Minimum direct gap and formation energy across a set of crystals of space group Imm2

The values in this table were calculated, not taken from elsewhere: minimum direct gap and formation energy for 11 crystals of space group Imm2, from PBE runs in Quantum ESPRESSO. I took the mean atomic mass directly from the formula, as it did not come out of the calculations.

| crystal | minimum direct gap (eV) | formation energy (eV/atom) | mean atomic mass (u) |
|---|---|---|---|
| In7AsP6 | 0.2 | -0.24 | 76.04 |
| Ga2InAsP2 | 0.5 | -0.33 | 65.19 |
| Ga5SbP4 | 0.5 | -0.34 | 59.43 |
| Al5P4N | 0.6 | -0.66 | 27.28 |
| Zn7Te2Se2S3 | 0.9 | -0.65 | 69.07 |
| Al5As4P | 1.5 | -0.51 | 46.56 |
| AlGa2AsP2 | 1.5 | -0.45 | 50.55 |
| Al2GaP3 | 2.0 | -0.57 | 36.10 |
| Mg4CdSe4S | 2.2 | -1.14 | 55.76 |
| BaSrTi2O6 | 2.2 | -3.11 | 41.67 |
| BaZrAl2O6 | 3.3 | -2.89 | 37.85 |

The minimum direct gap ranged from 0.2 eV for In7AsP6 up to 3.3 eV for BaZrAl2O6. The minimum direct gap and the formation energy tended to move in opposite directions: where the minimum direct gap was larger, the formation energy was mostly lower. This did not hold for Al5As4P compared with Al5P4N. With a larger minimum direct gap of 1.5 eV against 0.6 eV, Al5As4P still had a higher formation energy, -0.51 eV/atom against -0.66 eV/atom. Averaged over the 7 crystals that contain phosphorus, the minimum direct gap was 1.0 eV. For the others the mean was 2.1 eV.